### Crystals that contain magnesium: density and band gap

For 12 crystals that contain magnesium, the density and band gap were calculated with LDA. The calculations were run in CP2K, and the results are collected in the table.

```
crystal              density (g/cm³)  band gap (eV)
Mg3ZnSe2S2 (C2)                 3.24          2.316
Mg3ZnSe4 (Cm)                   3.79          1.877
Mg3Cd3Se2S4 (P3m1)              3.92          1.452
MgCdSeS (P3m1)                  4.10          1.162
Mg3ZnO4 (Pmmm)                  4.51          2.834
Mg2GaAgSe4 (I-42m)              4.54          1.136
MgPbS2 (P3m1)                   4.54          0.869
Mg6ZnGeSe8 (C2/m)               4.74          0.425
MgHgS2 (P-4m2)                  5.10          0.967
Mg3Bi2 (Pn-3m)                  5.30          0.000
MgCd4Te3Se2 (I-4m2)             5.49          0.669
Mg3Zn2HgO6 (Cm)                 5.57          0.684
```

The highest density in the table is found for Mg3Zn2HgO6 (5.57 g/cm³), the lowest for Mg3ZnSe2S2 (3.24 g/cm³). When the crystals are compared by band gap, those with the larger values are mostly found to have a lower density. An exception is found for Mg3ZnO4 and Mg3ZnSe4: the band gap of Mg3ZnO4 is larger (2.834 eV against 1.877 eV), yet its density is higher (4.51 g/cm³ against 3.79 g/cm³). The tendency is also broken by Mg3Zn2HgO6 and Mg6ZnGeSe8. With 0.684 eV, the band gap of Mg3Zn2HgO6 is larger than the 0.425 eV of Mg6ZnGeSe8, whereas its density of 5.57 g/cm³ is higher than the 4.74 g/cm³ of Mg6ZnGeSe8. Among the listed crystals, 7 contain selenium. Their mean density is 4.26 g/cm³, against 5.00 g/cm³ for the others.